**Calculated energy above the bulk, band gap and ionisation energy for sheets that contain oxygen**

For 11 sheets that contain oxygen, the energy above the bulk, band gap and ionisation energy were obtained from r2SCAN+rVV10 calculations carried out in VASP 6.6.1, and the results are compiled below.

```
crystal           form  energy above the bulk (J/m²)  band gap (eV)  ionisation energy (eV)
B2O3      single layer                           0.3           6.28                   7.460
MgH2O2        2 layers                           0.6           4.02                   4.678
CdMoTeO6      2 layers                           0.6           3.45                   8.286
ZnMoO4        2 layers                           0.4           3.09                   8.009
CdH2O2        3 layers                           0.6           2.40                   4.505
Hg2MoO4       2 layers                           0.7           2.31                   7.079
NiH2O2        2 layers                           0.7           1.91                   2.833
CoMoTeO6  single layer                           0.5           1.68                   6.580
GeO           5 layers                           0.7           1.17                   5.045
CrH2O2        2 layers                           0.9           1.02                   2.732
FeH2O2        2 layers                           0.7           0.21                   1.240
```

The upper end of the band gap range is occupied by B2O3 (6.28 eV) and the lower end by FeH2O2 (0.21 eV). Crystals with a larger band gap tend to show a lower energy above the bulk. One counterexample is found in MgH2O2, whose band gap is larger than that of ZnMoO4 (4.02 eV against 3.09 eV) while its energy above the bulk is higher (0.6 J/m² against 0.4 J/m²). A further exception was found for CdMoTeO6 and CoMoTeO6. The larger band gap was obtained for CdMoTeO6 (3.45 eV against 1.68 eV), yet its energy above the bulk (0.6 J/m²) is higher than that of CoMoTeO6 (0.5 J/m²).